We calculated the maximum atomic spin moment, layer spacing and mean nearest-neighbour distance of 7 sheets that contain chromium. The method was PBE+D3(BJ), and the program was GPAW. The results are in the table.

| crystal | form | max. spin moment of an atom (μB) | layer spacing (Å) | mean nearest-neighbour distance (Å) |
|---|---|---|---|---|
| Cr2SeS2 | parallel, S over S | 2.161 | 9.943 | 2.2482 |
| CrSiTe3 | 2 layers | 2.825 | 6.684 | 2.5197 |
| Cr2SiGeTe6 | 2 layers | 2.824 | 6.676 | 2.5540 |
| CrGeTe3 | 2 layers | 2.816 | 6.661 | 2.5911 |
| CrMoGe2Te6 | 2 layers | 2.852 | 6.513 | 2.6008 |
| CrWGe2Te6 | 2 layers | 2.833 | 6.460 | 2.6049 |
| CrI2 | 4 layers | 3.440 | 6.596 | 2.7427 |

A larger maximum atomic spin moment generally went with a larger mean nearest-neighbour distance. This was a tendency, not a strict rule. Compare CrSiTe3 with CrGeTe3. The maximum atomic spin moment of CrSiTe3 was 2.825 μB, that of CrGeTe3 was 2.816 μB. The mean nearest-neighbour distance came to 2.5197 Å and 2.5911 Å. So the mean nearest-neighbour distance of CrSiTe3 was smaller, against the tendency. The maximum atomic spin moment was largest for CrI2 (3.440 μB) and smallest for Cr2SeS2 (2.161 μB).